The table lists the volume per atom and density of 13 crystals of space group P4/mmm that contain nickel, calculated with CHGNet 0.3.0 in the chgnet package. The mean atomic mass comes from the chemical formula, not from the calculations.

| crystal | volume per atom (Å³) | density (g/cm³) | mean atomic mass (u) |
|---|---|---|---|
| NiPt | 13.3 | 15.796 | 126.89 |
| NiW | 13.2 | 15.224 | 121.27 |
| FeNi9Pt2 | 11.7 | 11.488 | 81.19 |
| Fe2NiRu | 12.2 | 9.221 | 67.86 |
| CoNi | 10.8 | 9.054 | 58.81 |
| GaNi6Ge | 11.4 | 9.027 | 61.81 |
| MnFe2Ni | 10.6 | 8.830 | 56.33 |
| ZnNiCu2 | 12.0 | 8.715 | 62.79 |
| MnFe5Co2Ni2 | 11.3 | 8.357 | 56.94 |
| La2NiSnO6 | 13.0 | 7.019 | 55.12 |
| Al2CoNi | 11.8 | 6.028 | 42.90 |
| NiSnPF | 17.0 | 5.562 | 56.84 |
| CoNiSi4 | 13.1 | 4.875 | 38.33 |

In most pairs, the crystal with the higher density also has the higher mean atomic mass. CoNi and ZnNiCu2 run against this tendency: CoNi has the higher density (9.054 g/cm³ against 8.715 g/cm³), yet its mean atomic mass is lower, 58.81 u against 62.79 u. Volume per atom explains why ZnNiCu2 is less dense than CoNi. It is 12.0 Å³ for ZnNiCu2 and 10.8 Å³ for CoNi. With density defined as mean atomic mass over volume per atom, this outweighs the heavier atoms of ZnNiCu2. The 4 crystals that contain cobalt have a mean density of 7.079 g/cm³, the others one of 10.098 g/cm³. The highest density in the table belongs to NiPt, at 15.796 g/cm³, and the lowest to CoNiSi4, at 4.875 g/cm³.